### Mean nearest-neighbour distance, effective electron mass and effective hole mass in crystals that contain iodine

The table lists the calculated mean nearest-neighbour distance, effective electron mass and effective hole mass of 12 crystals that contain iodine, obtained with AM05 in SIESTA. The mean atomic mass follows directly from the composition and is not a result of the calculations.

```
crystal          structure  mean nearest-neighbour distance (Å)  electron mass (mₑ)  hole mass (mₑ)  mean atomic mass (u)
CsGeI3    cubic perovskite                                 3.20               0.077            0.04                117.25
CsPbI3              I4/mcm                                 3.35               0.185            0.23                144.16
CsSnI2Cl              Pmmm                                 3.20               0.798            0.37                108.17
AgPbI3                Cmcm                                 3.09               0.362            0.56                139.15
TlPbI3                Cmcm                                 3.25               0.329            0.63                158.46
Cs4IBr3              Im-3m                                 3.80               0.315            0.99                112.28
CsCu2I3               Cmcm                                 2.85               0.286            1.03                106.78
K4I3Cl               Pm-3m                                 3.50               0.367            1.16                 71.57
InPbI3                Cmcm                                 3.25               0.328            1.21                140.54
K4ICl3               Pm-3m                                 3.31               0.432            1.37                 48.71
Ca4IBr7                 Cm                                 2.91               0.800            1.60                 70.55
K4H3I                Pm-3m                                 3.21               0.526            4.31                 35.79
```

The effective hole mass ranges from 0.04 mₑ for CsGeI3 to 4.31 mₑ for K4H3I. The mean atomic mass broadly runs against the effective hole mass: crystals whose effective hole mass is larger mostly have a lower mean atomic mass. TlPbI3 departs from this: its effective hole mass is larger than that of CsGeI3 (0.63 mₑ against 0.04 mₑ), yet its mean atomic mass is higher (158.46 u against 117.25 u). The 3 crystals that contain potassium have a mean effective hole mass of 2.28 mₑ, the others one of 0.74 mₑ.